For 18 crystals of space group R-3m that contain carbon, we calculate the densities with PBE, running the calculations in VASP, and collect the results in the table below. One column, the mean atomic mass, stands apart: the formula determines it, not the calculations.

```
crystal      mean atomic mass (u)  density (g/cm³)
Al6As2C3                     31.6              3.4
Ti4CrC5                      30.4              5.2
Ti5C2N3                      30.5              5.2
GeC                          42.3              5.6
Ti4MoC5                      34.7              5.7
HfTi6C7                      39.3              6.2
TiMoC2                       42.0              6.8
Zr2CO                        52.6              6.8
Ti4WC5                       43.5              7.1
Nb2CO                        53.5              7.7
Zn2Co3Ni3C2                  50.8              8.0
Ta3Al4C6                     55.6              8.1
Zr3Hf2C5                     69.1              8.9
Hf2Ti2C3N                    62.8              9.3
Hf2Ti2CN3                    63.3              9.7
Zr2Hf2C3N                    73.7              9.7
ZrHf6C7                      89.0             11.7
Ta4WC5                       96.8             14.5
```

Crystals with a higher mean atomic mass mostly have a higher density as well. The trend does not hold for GeC and HfTi6C7. The mean atomic mass of GeC (42.3 u) exceeds that of HfTi6C7 (39.3 u), while the density of GeC (5.6 g/cm³) is lower than the 6.2 g/cm³ of HfTi6C7. Although its atoms are heavier, GeC is less dense than HfTi6C7. Density equals mean atomic mass over volume per atom, and each atom of GeC occupies 12.61 Å³, compared with 10.53 Å³ in HfTi6C7. That extra room explains the difference. No crystal here has a density above that of Ta4WC5, 14.5 g/cm³, and none falls below that of Al6As2C3, 3.4 g/cm³. Calculations with PBE usually give slightly larger volumes than measurement, and correspondingly slightly lower densities.